Films that contain selenium: surface energy and mean nearest-neighbour distance

In this table, 9 films that contain selenium appear with their surface energy and mean nearest-neighbour distance. None of the numbers were measured. All were calculated with SevenNet-l3i5 in SevenNet.

| crystal | crystal structure | film | surface energy (J/m²) | mean nearest-neighbour distance (Å) |
|---|---|---|---|---|
| PdSe2(001) | Pa-3 | 12.4 Å | 0.045 | 2.48 |
| CdHgTeSe(11-20) | P3m1 | 4.6 Å | 0.078 | 2.65 |
| ZnCdTeSe(11-20) | R3m | 4.4 Å | 0.189 | 2.52 |
| NaCuSe(100) | P4/nmm | 4.0 Å | 0.257 | 2.56 |
| Zn2CdSe2S(11-20) | P3m1 | 4.0 Å | 0.270 | 2.38 |
| BaSe(110) | rock salt | 9.4 Å | 0.517 | 3.15 |
| Ti3Se4(0001) | P6_3/m | 7.1 Å | 0.684 | 2.48 |
| TiSe(010) | Pnma | 5.1 Å | 0.779 | 2.50 |
| ThSeO(100) | P4/nmm | 6.0 Å | 0.996 | 2.53 |

The largest mean nearest-neighbour distance in the table belongs to BaSe(110), at 3.15 Å, and the smallest to Zn2CdSe2S(11-20), at 2.38 Å. In this table, surface energy and mean nearest-neighbour distance show no clear relation.